# Minimum direct gaps across crystals of space group C2/m that contain oxygen

For 16 crystals of space group C2/m that contain oxygen, the table gives the minimum direct gaps as LDA calculations in SIESTA 5.4.2 yield them. The structures we use had previously been relaxed with a different method, PBEsol. The mean atomic mass in the table follows from the formula and not from the calculations.

| crystal | mean atomic mass (u) | minimum direct gap (eV) |
|---|---|---|
| CsNa3O2 | 39.0 | 1.33 |
| ZnSnO3 | 46.4 | 1.50 |
| ZnGeO3 | 37.2 | 1.62 |
| Cd2As2O7 | 44.2 | 1.84 |
| Ga2O3 | 37.5 | 2.17 |
| ZnSiO3 | 28.3 | 2.62 |
| In2Si2O7 | 36.2 | 2.72 |
| ScInO3 | 41.6 | 2.89 |
| ZrTiO4 | 33.8 | 2.93 |
| Mg3Zn2O5 | 28.4 | 2.99 |
| Ca2As2O7 | 31.1 | 3.26 |
| Al2Ga2SiO8 | 26.9 | 3.37 |
| LiNbO3 | 29.6 | 3.66 |
| Si3GeO8 | 23.7 | 3.68 |
| Al2O3 | 20.4 | 4.87 |
| Li2AlGaO4 | 21.8 | 5.00 |

Li2AlGaO4 has the largest minimum direct gap in the table, 5.00 eV, and CsNa3O2 the smallest, 1.33 eV. The minimum direct gap and the mean atomic mass mostly move in opposite directions in this table. Compare ScInO3 with ZnGeO3: the minimum direct gap of ScInO3, 2.89 eV, exceeds that of ZnGeO3, 1.62 eV, yet the mean atomic mass of ScInO3, 41.6 u, is higher than the 37.2 u of ZnGeO3. Of the crystals in the table, 3 contain aluminium. Their mean minimum direct gap is 4.41 eV, against 2.55 eV for the remainder. Down one group of the periodic table, with only one element changing, the minimum direct gap falls at each step: ZnSiO3 2.62 eV, ZnGeO3 1.62 eV, ZnSnO3 1.50 eV.